## Films with (11-20) faces compared by minimum direct gap and ionisation energy

For 8 films with (11-20) faces, the minimum direct gap and ionisation energy were calculated in SIESTA at the WC level and are listed below. Structures used here had been relaxed beforehand with r2SCAN.

```
crystal          crystal structure    film  minimum direct gap (eV)  ionisation energy (eV)
Zn5Te4Se(11-20)                R3m   4.2 Å                     2.77                   5.552
K4HgP2(11-20)                 R-3m  14.0 Å                     0.60                   2.074
SrCuAs(11-20)             P6_3/mmc   6.3 Å                     0.18                   3.386
Al2GaSb3(11-20)               P3m1   8.7 Å                     1.15                   4.669
TiSiC2(11-20)                 P3m1   9.7 Å                     0.97                   3.977
ZnIn4P4S(11-20)                R3m   6.2 Å                     0.73                   5.246
Al3AsPN(11-20)                P3m1   7.3 Å                     1.32                   5.174
LiTaO3(11-20)                  R3c   5.2 Å                     3.90                   6.169
```

Crystals with a higher ionisation energy mostly have a larger minimum direct gap as well, though not in every case. Compare ZnIn4P4S(11-20) with Al2GaSb3(11-20). The ionisation energy of ZnIn4P4S(11-20) is higher (5.246 eV against 4.669 eV), yet its minimum direct gap (0.73 eV) is smaller than that of Al2GaSb3(11-20) (1.15 eV). Of all entries, LiTaO3(11-20) has the largest minimum direct gap at 3.90 eV, while SrCuAs(11-20) has the smallest at 0.18 eV.